**Minimum optical phonon frequency and lattice parameter a across crystals of space group I4/m that contain oxygen**

Here we have 6 crystals of space group I4/m that contain oxygen. For each one, the minimum optical phonon frequency and lattice parameter a were calculated with MACE-MPA-0+D3(BJ) in MACE 0.3.16.

| crystal | min. optical phonon at Γ (cm⁻¹) | a (Å) |
|---|---|---|
| Sr2BiAsO6 | −78.5 | 5.7489 |
| Sr2ZrHfO6 | −84.4 | 5.7721 |
| Sr2TaBiO6 | −114.3 | 5.8944 |
| Sr2VBiO6 | −81.9 | 5.7531 |
| Sr2NbBiO6 | −113.0 | 5.9024 |
| Sr2ZrSnO6 | −80.1 | 5.7560 |

The lattice parameter a and the minimum optical phonon frequency tend to go opposite ways. A larger lattice parameter a usually comes with a lower minimum optical phonon frequency. There can be exceptions. Not every pair follows this. For Sr2NbBiO6, the lattice parameter a is 5.9024 Å, above the 5.8944 Å of Sr2TaBiO6. But the minimum optical phonon frequency of Sr2NbBiO6 is −113.0 cm⁻¹, which is higher than the −114.3 cm⁻¹ of Sr2TaBiO6. In the table, Sr2NbBiO6 has the largest lattice parameter a. That value is 5.9024 Å. At the other end sits Sr2BiAsO6, with 5.7489 Å.

The table lists the phonon frequencies. Any negative value in it is really an imaginary frequency. Where one shows up, the structure is not stable in this form. Calculations like these do not tell us whether all of these crystals can be made. Some of them exist only on paper.